Computed density, mean nearest-neighbour distance and formation energy, crystals that contain oxygen

Calculated density, mean nearest-neighbour distance and formation energy for 19 crystals that contain oxygen are tabulated here. Method: MACE-MPA-0, program: MACE.

```
crystal         structure  density (g/cm³)  mean nearest-neighbour distance (Å)  formation energy (eV/atom)
Hf3NbO8              Amm2            9.369                               2.0388                     −3.3996
Zr3NbO8              R-3m            6.111                               2.1984                     −3.2054
Ba2ZrNbO6          P4/mmm            6.195                               2.2613                     −3.1307
SrCaNb2O6          P4/mmm            5.088                               2.1903                     −2.8589
SrTi2SnO6           I-42m            5.380                               2.1117                     −2.8361
Hf2SiGeO8            P3m1            3.344                               1.7748                     −2.7737
ZrHfPb2O6            I4/m            8.993                               2.2103                     −2.6533
BaTiSnPbO6             Pm            7.266                               2.1078                     −2.3871
LaNbSn2O6            C2/m            5.840                               2.1129                     −2.3431
NaZnP2HO7             P-1            3.207                               1.5620                     −2.1402
CaLaRu2O6           Fm-3m            6.350                               2.1473                     −1.9596
Ba2Ca2HgPd3O8      P4/mmm            6.428                               2.1831                     −1.6983
Zn2Sn3O8             C2/m            6.083                               2.0580                     −1.6629
GeSnO4                 Cc            3.015                               1.8283                     −1.6208
MgZn4Cd3O8             Cm            5.597                               2.0342                     −1.5405
MgCd2SnO4            Amm2            5.801                               2.0835                     −1.4752
K2CdSe2O6            R-3m            3.911                               1.9943                     −1.4220
CsRbK2Br2N2O16       C222            2.743                               1.7725                     −0.5213
LiCu3O8              Amm2            3.951                               1.7672                     −0.4200
```

Where the mean nearest-neighbour distance is larger, the density is higher in most cases. Not every pair follows this. For SrCaNb2O6 the mean nearest-neighbour distance is 2.1903 Å, for Hf3NbO8 it is 2.0388 Å, yet the density of SrCaNb2O6, at 5.088 g/cm³, is lower than the 9.369 g/cm³ of Hf3NbO8. A further exception: Zr3NbO8 has the larger mean nearest-neighbour distance (2.1984 Å against 2.1078 Å), yet its density is lower than that of BaTiSnPbO6 (6.111 g/cm³ against 7.266 g/cm³). The mean nearest-neighbour distance ranges from 1.5620 Å for NaZnP2HO7 to 2.2613 Å for Ba2ZrNbO6. Zr3NbO8 and ZrHfPb2O6 have nearly the same mean nearest-neighbour distance (2.1984 Å and 2.2103 Å), but their density differs clearly: 6.111 g/cm³ against 8.993 g/cm³.